Calculated density and density of states near the Fermi level for crystals that contain germanium

For 19 crystals that contain germanium we have calculated the density and density of states near the Fermi level with PW91, and the runs were done in VASP. The results are tabulated below.

\begin{tabular}{lrrr}
\hline
crystal & structure & density (g/cm³) & DOS within 0.2 eV of the Fermi level (states/eV per atom) \\
\hline
TaGe & zinc blende & 8.4 & 0.8 \\
LaAlGe & P4/nmm & 5.7 & 0.7 \\
IrRuGe & P6\_3/mmc & 13.9 & 0.7 \\
GeSn & rock salt & 6.5 & 0.6 \\
TaSi3Ge4 & P-4m2 & 5.0 & 0.5 \\
TaNi6SiGe & P-6 & 9.5 & 0.5 \\
Ti2SiGe & Pmma & 4.6 & 0.5 \\
TaGe2 & P6\_222 & 10.9 & 0.4 \\
MgAu4Ge & P-6m2 & 13.4 & 0.4 \\
TiTaSi2Ge2 & F222 & 7.7 & 0.3 \\
HfTi3Si2Ge2 & Pm & 6.7 & 0.3 \\
TiNbSi2Ge2 & F222 & 6.1 & 0.3 \\
VW2Si5Ge & I4mm & 8.4 & 0.3 \\
VMo2Si5Ge & I4mm & 6.1 & 0.3 \\
NbWSi3Ge & Amm2 & 8.1 & 0.3 \\
TaWSi3Ge & Amm2 & 9.8 & 0.3 \\
Pd6Si2Ge & P-6 & 9.5 & 0.2 \\
Ge7C & Amm2 & 5.2 & 0.1 \\
SiGe3Sn4 & Cm & 5.1 & 0.1 \\
\hline
\end{tabular}

- In this table there is no clear relation between density and density of states near the Fermi level.
- The density is highest for IrRuGe (13.9 g/cm³) and lowest for Ti2SiGe (4.6 g/cm³).
- Although the density of TaSi3Ge4 (5.0 g/cm³) is close to that of SiGe3Sn4 (5.1 g/cm³), the density of states near the Fermi level is quite different, 0.5 states/eV per atom for TaSi3Ge4 and 0.1 states/eV per atom for SiGe3Sn4.